**Band gap and ionisation energy for a set of films that contain silicon**

For 13 films that contain silicon, the band gap and ionisation energy were calculated with LDA using VASP 6.6.1. The results are given in the table. The structures used in these calculations had previously been relaxed with PBE.

<table>
<tr><th>crystal</th><th>crystal structure</th><th>film</th><th>band gap (eV)</th><th>ionisation energy (eV)</th></tr>
<tr><td>SiGe(110)</td><td>zinc blende</td><td>21.8 Å, H-capped</td><td>0.697</td><td>4.5</td></tr>
<tr><td>SiPb(11-20)</td><td>wurtzite</td><td>4.4 Å</td><td>0.409</td><td>4.9</td></tr>
<tr><td>Si2SeO3(0001)</td><td>–</td><td>7 Å, Se at the surface</td><td>2.176</td><td>6.6</td></tr>
<tr><td>HfSiC2(11-20)</td><td>R3m</td><td>8.3 Å</td><td>0.691</td><td>4.1</td></tr>
<tr><td>SiO2(001)</td><td>P4_12_12</td><td>5.3 Å</td><td>3.261</td><td>8.3</td></tr>
<tr><td>Si3GeC2(100)</td><td>C2</td><td>10.2 Å</td><td>0.207</td><td>5.0</td></tr>
<tr><td>MgSiN2(100)</td><td>Pna2_1</td><td>5.3 Å</td><td>2.283</td><td>5.1</td></tr>
<tr><td>SiGeO4(010)</td><td>Cmmm</td><td>12.4 Å</td><td>2.034</td><td>8.1</td></tr>
<tr><td>MgSiO3(11-20)</td><td>R3c</td><td>4.9 Å</td><td>3.125</td><td>6.6</td></tr>
<tr><td>SiGeSn(010)</td><td>Cm</td><td>8.4 Å, H-capped</td><td>1.049</td><td>4.8</td></tr>
<tr><td>Si2GeSn(11-20)</td><td>P3m1</td><td>8.2 Å, H-capped</td><td>1.279</td><td>4.9</td></tr>
<tr><td>SiC(110)</td><td>zinc blende</td><td>9.3 Å, H-capped</td><td>1.957</td><td>5.2</td></tr>
<tr><td>ZnSiN2(11-20)</td><td>P3m1</td><td>4.6 Å</td><td>1.112</td><td>5.9</td></tr>
</table>

With some exceptions, the crystals with a higher ionisation energy are also those with a larger band gap. Compared with SiGe(110), Si3GeC2(100) has a higher ionisation energy (5.0 eV against 4.5 eV) and nevertheless a smaller band gap (0.207 eV against 0.697 eV). Among the listed crystals, the ionisation energy is highest for SiO2(001) (8.3 eV) and lowest for HfSiC2(11-20) (4.1 eV).